I used the unnamed code with PBEsol+SOC to calculate the band gap and bulk modulus of the 7 crystals with the cubic perovskite structure in this table. I did not calculate the mean atomic mass. It is fixed by the formula of each crystal.

\begin{tabular}{lrrr}
\hline
crystal & band gap (eV) & bulk modulus (GPa) & mean atomic mass (u) \\
\hline
TlCdF3 & 3.5 & 67 & 75 \\
CsHgCl3 & 0.0 & 35 & 88 \\
CsSnI3 & 0.2 & 18 & 126 \\
LaAlO3 & 3.4 & 208 & 43 \\
CsPbI3 & 0.1 & 17 & 144 \\
BaLiF3 & 6.6 & 78 & 40 \\
PbTiO3 & 1.5 & 190 & 61 \\
\hline
\end{tabular}

As a rule in this table, a higher mean atomic mass goes together with a smaller band gap. I note TlCdF3 against LaAlO3 as an exception: the mean atomic mass is 75 u vs. 43 u, so the mean atomic mass of TlCdF3 is higher, while its band gap, 3.5 eV, is larger than the 3.4 eV I get for LaAlO3. Among the entries, 3 crystals contain caesium. Their mean band gap is 0.1 eV, while the others average 3.8 eV. Of all entries, BaLiF3 comes out with the largest band gap (6.6 eV). The smallest band gap is that of CsHgCl3, at 0.0 eV.